Calculations with PBE+D3(BJ) in CP2K 2026.2 gave the band gap, formation energy and effective electron mass of 13 crystals that contain aluminium, which the table reports. The mean atomic mass is taken from the formula, not calculated.

```
crystal	structure	mean atomic mass (u)	band gap (eV)	formation energy (eV/atom)	electron mass (mₑ)
LiAlH2CO5	Imma	13	5.07	-1.858	2.000
AlPO4	P3_221	20	5.82	-2.592	0.515
AlGa3O6	Cm	33	2.51	-2.140	0.266
LuAl2GaO6	R3	39	4.03	-2.822	0.363
Al4As3P	I-42m	45	1.44	-0.479	0.313
AlInS3	P6_3/mmc	48	1.06	-0.876	0.145
Al2SbAs	P3m1	63	0.33	-0.219	0.107
AlGa2As3	C222	65	0.83	-0.351	0.055
Al5Sb4As	R3m	70	0.49	-0.147	0.121
Al2In2SbAs2P	Pmm2	73	0.54	-0.235	0.066
AlAuBr2Cl2	Cm	76	1.29	-0.925	0.248
GaAlSb2	R3m	85	0.34	-0.098	0.033
Al4Ga2Tl6Se9S3	Cm	95	0.37	-0.381	0.084
```

In the table, the effective electron mass of LiAlH2CO5 (2.000 mₑ) is the largest, and that of GaAlSb2 (0.033 mₑ) the smallest. The band gap and the effective electron mass tend to rise together: where the band gap is larger, the effective electron mass is mostly larger as well. AlGa2As3 and Al2SbAs depart from this tendency. The band gap of AlGa2As3 is larger (0.83 eV against 0.33 eV), but its effective electron mass is smaller (0.055 mₑ against 0.107 mₑ).

Measured band gaps are usually larger than those from PBE+D3(BJ).